**Band gaps across a set of crystals that contain sulfur**

None of the values in this table are measured. The band gaps of these 7 crystals that contain sulfur come from LDA calculations carried out in ABINIT 10.8.3. Before these calculations, the structures had been relaxed with r2SCAN, which is not the method used for the values here. Do not confuse the mean atomic mass with the calculated values. It is taken from the formula.

```
crystal    structure  mean atomic mass (u)  band gap (eV)
TlAgS           Pnma                114.77            0.3
CsIrS2          R-3m                 97.31            0.0
HfSO           P2_13                 75.52            2.7
Li2GaInS4      I-42m                 40.83            1.8
V2SiS2N2       P-6m2                 31.73            0.0
NaS            P-62m                 27.52            0.7
Al2CS          P-4m2                 24.51            0.4
```

Knowing the band gap of a crystal here tells you little about its mean atomic mass.